Listed below are 15 crystals of three elements together with their Young's modulus, transverse speed of sound and bulk modulus. These values were obtained from calculations with rigid-ion Morse performed in LAMMPS.

```
crystal    structure  Young's modulus (GPa)  transverse speed of sound (km/s)  bulk modulus (GPa)
ScAl3O6          R-3                 290.99                              5.28               253.2
Ti2Sn3O10       Cmmm                 310.60                              4.54               219.2
ZnGe2O5         Cmcm                 232.45                              3.97               191.4
MgZnO2        P4/nmm                 266.44                              4.43               178.1
MgZnO2        P4/mmm                 266.15                              4.42               178.0
Mg4Zn3O7        R-3m                 264.75                              4.53               177.3
Mg4ZnO5         R-3m                 257.76                              4.91               172.4
Mg3Al2O6         R3m                  87.97                              3.11               172.1
LiScO2         P-6m2                 139.76                              4.12               163.5
Al2GeO5         Pnma                 200.70                              4.38               163.0
ZnSnO3           R32                 195.84                              3.31               159.9
Er2Si2O7        C2/m                 177.42                              3.41               148.2
CaSnO3           R-3                 167.09                              3.54               137.4
BaGe2O5          P-1                 154.16                              3.20               100.1
MgGe2O5          P-1                 153.63                              3.57                93.5
```

In most cases, a higher transverse speed of sound was accompanied by a higher Young's modulus. A comparison of LiScO2 and ZnSnO3 gave a contrary result: LiScO2 had a higher transverse speed of sound (4.12 km/s, against 3.31 km/s for ZnSnO3), but its Young's modulus was lower (139.76 GPa, against 195.84 GPa). The highest transverse speed of sound in the table was found for ScAl3O6 (5.28 km/s), the lowest for Mg3Al2O6 (3.11 km/s).